**Calculated density of states near the Fermi level, net spin moment per atom and degree of spin polarisation near the Fermi level of crystals of three elements**

Using GPAW at the PBE level, we obtained the density of states near the Fermi level, net spin moment per atom and degree of spin polarisation near the Fermi level of 11 crystals of three elements, as listed below. Structural relaxation had been carried out beforehand with PBEsol. From the formula alone, the mean atomic mass is fixed, so it is not a computed result.

| crystal | DOS within 0.2 eV of the Fermi level (states/eV per atom) | mean atomic mass (u) | net moment per atom (μB) | degree of spin polarisation (%) |
|---|---|---|---|---|
| CoNiCu (P3m1) | 1.037 | 60 | 0.705 | 66.71 |
| FeCoPd (Pmm2) | 0.690 | 74 | 1.631 | 60.71 |
| MnNiAs (Pmm2) | 0.519 | 63 | 0.718 | 44.36 |
| Fe2CoNi (I-4m2) | 0.850 | 57 | 1.802 | 43.29 |
| ScV3As5 (P-62m) | 0.804 | 64 | 0.300 | 39.20 |
| VBiTe4 (P2/m) | 0.596 | 128 | 0.151 | 38.86 |
| CoNiB (Ima2) | 1.018 | 43 | 0.178 | 35.92 |
| Co2NiRu (P3m1) | 1.160 | 69 | 0.795 | 28.39 |
| Zn2CoAu (P4/mmm) | 0.432 | 97 | 0.051 | 17.89 |
| Zn2CrAu (P4/mmm) | 0.454 | 95 | 0.842 | 13.33 |
| Mn3Ir3Sn2 (P4mm) | 0.866 | 122 | 1.027 | 13.24 |

Of all entries, Fe2CoNi has the largest net spin moment per atom (1.802 μB) and Zn2CoAu the smallest (0.051 μB). In the present data, density of states near the Fermi level and net spin moment per atom vary largely independently of each other. Similar densities of states near the Fermi level do not guarantee similar net spin moments per atom: Fe2CoNi and Mn3Ir3Sn2 have densities of states near the Fermi level of 0.850 states/eV per atom and 0.866 states/eV per atom but net spin moments per atom of 1.802 μB and 1.027 μB.